Maximum lasting d-shell moment and maximum instantaneous d-shell moment, calculated with PBEsol+DMFT in w2dynamics, for 9 crystals of space group I4/mmm. Values are below. Note on geometry. Relaxed earlier with PBEsol, a different method. The DMFT results are for the paramagnetic state at 600 K. Mean atomic mass was taken from the chemical formula. No calculation involved.

```
crystal	mean atomic mass (u)	max. lasting moment of a d shell (μB)	max. instantaneous moment of a d shell (μB)
Al3Fe2	38.53	0.299	1.625
YFe2Ge2	69.17	0.618	1.834
Al3Co4	45.24	0.666	1.497
FeCo8	58.59	1.702	2.348
BaMn2Si2	60.68	2.126	2.732
Fe2NiPd5	87.81	2.941	3.057
MnN	34.47	3.287	3.540
BaMn2Pb2	132.32	3.684	3.787
Ba2MnCu2Se2O2	71.85	4.658	4.692
```

Trend: larger maximum lasting d-shell moment, larger maximum instantaneous d-shell moment. It holds for most rows, not all. Compare Al3Co4 and Al3Fe2. Al3Co4 has the larger maximum lasting d-shell moment, 0.666 μB against 0.299 μB. But its maximum instantaneous d-shell moment is smaller, 1.497 μB against 1.625 μB. Largest value of maximum instantaneous d-shell moment is for Ba2MnCu2Se2O2 (4.692 μB). Smallest is for Al3Co4 (1.497 μB). Of these crystals, 4 contain manganese. Their maximum instantaneous d-shell moments average 3.688 μB, against 2.072 μB for the others.